### Calculated degree of spin polarisation near the Fermi level and density of states near the Fermi level of crystals that contain cobalt

This table holds degree of spin polarisation near the Fermi level and density of states near the Fermi level for 13 crystals that contain cobalt. The calculations used WC as implemented in FLEUR MaX-R8.1. The structures were relaxed beforehand with PBE.

```
crystal,degree of spin polarisation (%),DOS within 0.2 eV of the Fermi level (states/eV per atom)
CoCu2Pt (P2/m),56,0.992
AlCoAg (P3m1),46,0.774
FeCo3 (Cu3Au type),64,1.065
Co5Ru3 (Pmm2),4,1.201
Co3Cu (Cmmm),72,1.179
VCo2Si (Heusler),37,0.976
TiCo2Mo (Heusler),37,0.806
Co4PdPt (R-3m),59,1.144
FeCo (C2/m),64,0.891
TiCoCu2 (Pmmm),20,0.626
Co2NiPdPt2 (C2/m),58,1.100
AlCo2Ag (P-6m2),53,1.201
AlCoNi (P3m1),37,1.071
```

Knowing the degree of spin polarisation near the Fermi level of a crystal here does not tell much about its density of states near the Fermi level.